## Table of crystals of four elements with their volume per atom, net spin moment per atom, formation energy and density

Here are 9 crystals of four elements with their volume per atom, net spin moment per atom, formation energy and density. The values come from r2SCAN calculations run in the unnamed plane-wave code.

| crystal | volume per atom (Å³) | net moment per atom (μB) | formation energy (eV/atom) | density (g/cm³) |
|---|---|---|---|---|
| Co3NiCu8Ag4 (P3m1) | 12.975 | 0.428 | 0.21 | 9.401 |
| Ta4Fe2IrOs (R-3m) | 15.431 | 0.505 | -0.27 | 16.383 |
| MnInAsSe (R3m) | 27.177 | 1.250 | -0.61 | 4.944 |
| ZrRu2Pb3O9 (Cmmm) | 13.037 | 0.267 | -1.63 | 8.992 |
| SrReTeO6 (P312) | 14.769 | 0.111 | -1.82 | 6.214 |
| TiNb2VO8 (Cmm2) | 11.138 | 0.249 | -2.95 | 5.126 |
| GdY3Ga4O12 (Pm) | 11.041 | 0.350 | -2.99 | 6.729 |
| YTiAl2O6 (I-42m) | 9.557 | 0.100 | -3.26 | 4.982 |
| GdYSc2O6 (Pmn2_1) | 12.382 | 0.700 | -3.84 | 5.794 |

Co3NiCu8Ag4 has the highest formation energy in the table (0.21 eV/atom), and GdYSc2O6 has the lowest formation energy (-3.84 eV/atom). Crystals with a larger volume per atom mostly have a higher formation energy as well, though not in every case. A case that breaks the pattern is MnInAsSe. Its volume per atom is larger than that of Co3NiCu8Ag4 (27.177 Å³ vs. 12.975 Å³), and still its formation energy is lower, -0.61 eV/atom against 0.21 eV/atom for Co3NiCu8Ag4. Compare Co3NiCu8Ag4 (volume per atom 12.975 Å³, formation energy 0.21 eV/atom) with ZrRu2Pb3O9 (volume per atom 13.037 Å³, formation energy -1.63 eV/atom): close in the first, clearly apart in the second. Calculations of this kind can't show whether all of these crystals can be made. A few of them exist only on paper so far.